We calculated the mean nearest-neighbour distance, density and formation energy of 11 crystals that contain carbon with PBEsol, using Quantum ESPRESSO, and collect the values below.

```
crystal           mean nearest-neighbour distance (Å)  density (g/cm³)  formation energy (eV/atom)
ZrHfCN (C2/m)                                  2.2795           10.187                     -1.5227
NbV3W2C3 (R3)                                  2.0450           10.236                     -0.4237
Si2Ge9C5 (Pm)                                  1.9691            4.879                      0.6118
SnC5 (P3m1)                                    1.6672            5.764                      1.1285
Zr7HfC8 (C2/m)                                 2.3255            7.488                     -0.9456
Sc2CO (P-6m2)                                  2.1731            3.577                     -1.8277
TiNb4CN4 (P3m1)                                2.1912            7.678                     -1.2008
Na2AlBC2 (P-6m2)                               2.1256            2.392                      0.4070
Nb5V2C3N4 (Imm2)                               2.1235            7.671                     -0.9217
TaNbC2 (P3m1)                                  2.2145           11.275                     -0.6641
TiCr4C5 (R-3m)                                 2.0311            6.112                     -0.1289
```

The mean nearest-neighbour distance spans from 1.6672 Å for SnC5 to 2.3255 Å for Zr7HfC8. The table shows a tendency for the mean nearest-neighbour distance to drop as the formation energy rises. Compare Zr7HfC8 and Sc2CO: the formation energy is -0.9456 eV/atom for Zr7HfC8 and -1.8277 eV/atom for Sc2CO, while the mean nearest-neighbour distance is 2.3255 Å and 2.1731 Å. Against the tendency, the mean nearest-neighbour distance of Zr7HfC8 is larger. Likewise, Na2AlBC2 has a higher formation energy than NbV3W2C3 (0.4070 eV/atom against -0.4237 eV/atom), and still its mean nearest-neighbour distance is larger: 2.1256 Å for Na2AlBC2, 2.0450 Å for NbV3W2C3.